## Table of volume per atom, band gap, formation energy and density: crystals that contain germanium

Using the unnamed code at the r2SCAN level, I obtained the volume per atom, band gap, formation energy and density of 8 crystals that contain germanium, as listed below.

```
crystal           volume per atom (Å³)  band gap (eV)  formation energy (eV/atom)  density (g/cm³)
Ge5Sn3 (Pm)                      27.23           0.00                        0.06             5.48
TaWGe (P4/nmm)                   16.36           0.00                       -0.04            14.80
Ga2GeTe (I-42d)                  26.52           0.69                       -0.24             5.32
GeSnN2 (R-3m)                    12.94           0.00                        0.61             7.04
Si11Ge (R3)                      20.34           0.60                        0.02             2.60
WGeO5 (I4mm)                     15.99           2.32                       -1.85             4.99
SiGeO4 (P6_3)                    16.45           5.17                       -2.35             2.77
ZrPtGe2 (P4/nmm)                 17.39           0.00                       -0.66            10.31
```

The band gap and the density tend to move in opposite directions: where the band gap is larger, the density is mostly lower. I note an exception in WGeO5 and Si11Ge: WGeO5 has the larger band gap (2.32 eV, against 0.60 eV for Si11Ge), while its density of 4.99 g/cm³ is higher than the 2.60 g/cm³ of Si11Ge.